Calculated substitution energy and change in volume per atom of point defects in crystals that contain boron

The following table holds calculated substitution energy and change in volume per atom for 8 point defects in crystals that contain boron. The calculations used SevenNet-l3i5 and were run in SevenNet.

```
crystal   crystal structure                      defect  substitution energy (eV)  change in volume (%)
BaTiB2O6                R-3  Sb-doped, cell of 40 atoms                      5.90                   2.3
NaMgBO3                C2/c  Pb-doped, cell of 36 atoms                      3.13                   4.8
AlB5N6                   Cm   C-doped, cell of 48 atoms                      2.89                   0.5
VMoB4                  Pmmm   W-doped, cell of 24 atoms                      1.74                   1.5
SrZrB4C4               P4/m  Ba-doped, cell of 40 atoms                      1.05                   2.2
MgB2                 P6/mmm  Zn-doped, cell of 72 atoms                      0.98                  -0.1
FeCo3B4                  Pm  Mn-doped, cell of 32 atoms                      0.05                   0.4
BAs             zinc blende   P-doped, cell of 54 atoms                     -0.79                  -0.6
```

A higher substitution energy is, for the most part, accompanied by a larger change in volume per atom. C-doped AlB5N6 and Ba-doped SrZrB4C4 depart from this pattern. The substitution energy is higher for C-doped AlB5N6 (2.89 eV) than for Ba-doped SrZrB4C4 (1.05 eV), yet the change in volume per atom of C-doped AlB5N6, at 0.5 %, is smaller than the 2.2 % found for Ba-doped SrZrB4C4. No crystal here exceeds Sb-doped BaTiB2O6 in substitution energy, and none falls below P-doped BAs. Each defect is neutral, and its energy is stated for exchange of atoms with the pure elements.